**Crystals of space group Fmm2 that contain germanium and their band gap and mean nearest-neighbour distance**

For this table we took 10 crystals of space group Fmm2 that contain germanium and ran r2SCAN calculations in the unnamed plane-wave code to get their band gap and mean nearest-neighbour distance.

```
crystal         band gap (eV)  mean nearest-neighbour distance (Å)
SiGe4Sn3                 0.00                                 2.52
Si3Ge4Sn                 0.28                                 2.41
CdAg2GeSe2S2             0.54                                 2.39
Ag2HgGeSe2S2             0.22                                 2.40
Ba4Mg2In2SiGe3           0.00                                 2.98
BaCuGe3                  0.00                                 2.71
Si3Ge                    0.32                                 2.36
Ta2W3Si8Ge2              0.00                                 2.64
ZnAg2GeSe2S2             0.44                                 2.37
Si3Ge4SnC8               1.89                                 1.94
```

Crystals whose mean nearest-neighbour distance was larger usually had a band gap that was smaller, with some exceptions. One exception was CdAg2GeSe2S2 against Si3Ge. CdAg2GeSe2S2 had the larger mean nearest-neighbour distance (2.39 Å against 2.36 Å), yet its band gap was larger, 0.54 eV against 0.32 eV.